Using VASP, we computed the density of states near the Fermi level, mean nearest-neighbour distance and formation energy of 15 crystals that contain arsenic at the r2SCAN level. The results are listed in the table. The column for the mean atomic mass contains values derived from the chemical formulae, not from the calculations.

| crystal | structure | DOS within 0.2 eV of the Fermi level (states/eV per atom) | mean nearest-neighbour distance (Å) | mean atomic mass (u) | formation energy (eV/atom) |
|---|---|---|---|---|---|
| CrAs | NiAs type | 0.41 | 2.57 | 63.5 | −0.4006 |
| Ga2AsN | R3m | 0.11 | 2.10 | 57.1 | −0.1767 |
| CsCu4As3 | P4/mmm | 0.48 | 2.56 | 76.5 | −0.1598 |
| Ta2AsP | P-6m2 | 0.14 | 2.55 | 116.9 | −0.8187 |
| Zn6Sb3As | R-3m | 0.27 | 2.59 | 83.2 | 0.0737 |
| Mo2AsP | P-6m2 | 0.41 | 2.48 | 74.4 | −0.4891 |
| YCuAs2 | P4/nmm | 0.23 | 2.67 | 75.6 | −0.9497 |
| BAs | rock salt | 0.37 | 2.30 | 42.9 | 0.9246 |
| Al2GaAsN2 | Cm | 0.03 | 2.00 | 37.8 | −0.7997 |
| KLaAs | Imm2 | 0.49 | 3.12 | 84.3 | −0.7575 |
| AlGa3InAs4N | Cm | 0.02 | 2.28 | 66.5 | −0.3911 |
| Al2InAsN2 | P3m1 | 0.10 | 2.07 | 45.3 | −0.4886 |
| AlSb2As3 | I-4m2 | 0.29 | 2.61 | 82.5 | 0.0669 |
| BeSn2PbAs4 | I-4 | 0.46 | 2.46 | 94.2 | −0.0152 |
| NbAsP | C2/m | 0.11 | 2.49 | 66.3 | −0.6859 |

- In general, the mean nearest-neighbour distance increases with the mean atomic mass, so that a higher mean atomic mass mostly goes along with a larger mean nearest-neighbour distance.
- This trend is not without exceptions. Ta2AsP has a higher mean atomic mass than YCuAs2 (116.9 u against 75.6 u), yet its mean nearest-neighbour distance is smaller (2.55 Å against 2.67 Å).
- The mean atomic mass of Zn6Sb3As (83.2 u) is close to that of KLaAs (84.3 u), while the mean nearest-neighbour distance of Zn6Sb3As (2.59 Å) departs clearly from that of KLaAs (3.12 Å).
- With a mean nearest-neighbour distance of 3.12 Å, KLaAs stands at the upper end of the range, while Al2GaAsN2, at 2.00 Å, marks the lower end.